**Computed net spin moment per atom and density: crystals that contain chromium**

In this example we computed the net spin moment per atom and density of 8 crystals that contain chromium. Every calculation used PBEsol and was run in Quantum ESPRESSO.

\begin{tabular}{lrr}
\hline
crystal & net moment per atom (μB) & density (g/cm³) \\
\hline
Hf2CrCN2 (I4/mmm) & 0.37 & 11.481 \\
CrRuAs2 (Pmc2\_1) & 0.60 & 8.443 \\
CrAlCo2 (Heusler) & 0.75 & 7.303 \\
LaCrO3 (cubic perovskite) & 0.60 & 6.955 \\
TiCr4C5 (R-3m) & 0.43 & 6.112 \\
Cr2FeO4 (spinel) & 0.28 & 5.250 \\
CaCr2O4 (I4\_1/amd) & 0.00 & 4.548 \\
Mg2Cr2P2BrCl (Cmm2) & 1.00 & 2.938 \\
\hline
\end{tabular}

We also compared the net spin moment per atom with the density, but in this table the two showed no clear relation. Of all the crystals, Mg2Cr2P2BrCl had the largest net spin moment per atom (1.00 μB), while CaCr2O4 had the smallest (0.00 μB). Among the crystals, 3 contain oxygen. Their mean net spin moment per atom was 0.29 μB, while the others had a mean net spin moment per atom of 0.63 μB.